### Calculated band gaps of crystals that contain lead

Listed here are 11 crystals that contain lead together with their band gaps, which were computed with optB88-vdW using VASP. Each structure entered these calculations after a prior relaxation with r2SCAN. The mean atomic mass is fixed by the formula of each crystal and is therefore not a calculated quantity. It should be kept in mind that calculations like these leave open whether all of the crystals can be made, as some exist only on paper.

| crystal | mean atomic mass (u) | band gap (eV) |
|---|---|---|
| ZrHfPb2O6 (P4/mmm) | 78.01 | 2.4 |
| ZnPb3Se4 (Pm-3m) | 125.36 | 0.0 |
| Cs2GePbO4 (C2) | 76.21 | 2.5 |
| HfRuPb2O6 (P4/mmm) | 79.00 | 0.0 |
| K2GePbO4 (C2) | 52.75 | 2.9 |
| Sn2Pb2TeSe2S (P4/mmm) | 121.18 | 0.0 |
| Rb2GePbO4 (C2) | 64.35 | 2.6 |
| HfTiPb2O6 (P4/mmm) | 73.68 | 1.7 |
| Ag2GePbS4 (Ama2) | 77.98 | 1.4 |
| PbSe (rock salt) | 143.09 | 0.4 |
| Si3Sn2Pb3 (Cm) | 117.91 | 0.0 |

The band gap and the mean atomic mass tend to move in opposite directions: where the band gap is larger, the mean atomic mass is mostly lower. The tendency does not hold for every pair. PbSe has the larger band gap (0.4 eV against 0.0 eV for HfRuPb2O6), yet its mean atomic mass of 143.09 u is higher than that of HfRuPb2O6, at 79.00 u.